Minimum direct gaps of crystals that contain sulfur

Take 19 crystals that contain sulfur. Their minimum direct gaps were worked out with HSE06@PBE in GPAW 26.7.0, and that is what the table shows. Before any of this, the structures had been relaxed with a different method, PBEsol. We didn't calculate the mean atomic mass. You can read it off the chemical formula.

```
crystal    structure  mean atomic mass (u)  minimum direct gap (eV)
CsHSO4        P2_1/c                    33                     7.54
RbHSO4        P2_1/c                    26                     7.54
Li3NbS4        P-43m                    30                     4.34
B2CS             R3m                    16                     4.05
CaZn3S4         P3m1                    46                     3.16
LaPS4            I-4                    50                     3.01
Zn3SeS2        I-4m2                    57                     2.93
TeSO6            R-3                    32                     2.92
GeSeS             P1                    61                     2.85
Zn4SiS6           Cc                    44                     2.74
Zn3CdSeS3        R3m                    60                     2.57
LaAgSO        P4/nmm                    74                     2.51
NaBiSeS          R3m                    86                     2.08
MgBeHgS3        P3m1                    55                     2.05
KHgS            C2/m                    91                     1.85
CsReS4      I4_1/amd                    75                     1.79
Ca4PdS6         R-3c                    42                     1.33
Cd3Te2S        I-4m2                   104                     1.31
CdHgS2        P6_3mc                    94                     1.12
```

Averaged over the 4 crystals that contain oxygen, the minimum direct gap is 5.13 eV. For the remaining ones it is 2.48 eV. If you sort by mean atomic mass, the minimum direct gaps tend to drop as you go, so a higher mean atomic mass mostly goes with a smaller minimum direct gap. Compare GeSeS with Ca4PdS6. The mean atomic mass is higher for GeSeS (61 u against 42 u), but the minimum direct gap of GeSeS is larger (2.85 eV against 1.33 eV).